**Calculated net spin moment per atom, mean nearest-neighbour distance, degree of spin polarisation near the Fermi level and density of states near the Fermi level for crystals of space group Pmm2**

The table below lists net spin moment per atom, mean nearest-neighbour distance, degree of spin polarisation near the Fermi level and density of states near the Fermi level for 6 crystals of space group Pmm2. These are calculated values, obtained with PBE using SIESTA.

| crystal | net moment per atom (μB) | mean nearest-neighbour distance (Å) | degree of spin polarisation (%) | DOS within 0.2 eV of the Fermi level (states/eV per atom) |
|---|---|---|---|---|
| ScTiSb2O6 | 0.036 | 1.9934 | 44.66 | 0.3 |
| TiFeSb2O6 | 0.411 | 1.9528 | 81.21 | 0.2 |
| CoNiCu2 | 0.512 | 2.4885 | 62.87 | 1.0 |
| Co5CuSn2 | 0.764 | 2.5402 | 66.89 | 1.5 |
| CoNi2Pt | 0.909 | 2.5381 | 74.34 | 1.4 |
| Fe2Ni3Pt3 | 1.199 | 2.5353 | 55.68 | 0.7 |

The mean nearest-neighbour distance is largest for Co5CuSn2, with 2.5402 Å, and smallest for TiFeSb2O6, with 1.9528 Å. On the whole, the mean nearest-neighbour distance rises along with the density of states near the Fermi level: where the density of states near the Fermi level is higher, the mean nearest-neighbour distance is usually larger too. CoNiCu2 goes against this. Its density of states near the Fermi level is higher than that of Fe2Ni3Pt3 (1.0 states/eV per atom against 0.7 states/eV per atom), yet its mean nearest-neighbour distance is smaller (2.4885 Å against 2.5353 Å).